Substitution energy and density of states near the Fermi level for a set of aluminium-doped crystals

The table lists the substitution energy and density of states near the Fermi level of 12 aluminium-doped crystals, calculated with r2SCAN in the unnamed plane-wave code.

| crystal | crystal structure | defect | substitution energy (eV) | DOS within 0.4 eV of the Fermi level (states/eV per atom) |
|---|---|---|---|---|
| Mo3Sn | Pm-3n | Al-doped, cell of 32 atoms | -1.32 | 0.54 |
| KNi2Se2 | I4/mmm | Al-doped, cell of 25 atoms | -1.11 | 0.91 |
| MnCo2Ge | Heusler | Al-doped, cell of 32 atoms | -0.49 | 0.41 |
| VMo4Si2Ge | I4/mcm | Al-doped, cell of 32 atoms | -0.45 | 0.57 |
| InP | rock salt | Al-doped, cell of 32 atoms | -0.35 | 0.46 |
| YSi2 | I4_1/amd | Al-doped, cell of 30 atoms | -0.18 | 0.42 |
| Y2ZnPt | P4/mmm | Al-doped, cell of 32 atoms | -0.09 | 0.53 |
| Si5Sn3 | R3m | Al-doped, cell of 32 atoms | 0.21 | 0.10 |
| LaHg | P4/mmm | Al-doped, +3% biaxial strain in the (001) plane, cell of 32 atoms | 0.40 | 1.06 |
| Hf3Si2 | P4/mbm | Al-doped, cell of 30 atoms | 1.21 | 0.63 |
| Ti10Si3Ge3 | P-62m | Al-doped, cell of 32 atoms | 1.27 | 0.65 |
| LiNi2P2 | I4/mmm | Al-doped, cell of 25 atoms | 1.78 | 0.45 |

Substitution energy and density of states near the Fermi level do not appear to be related in any clear way here. Defect energies are for neutral defects, with atoms exchanged with the pure elements.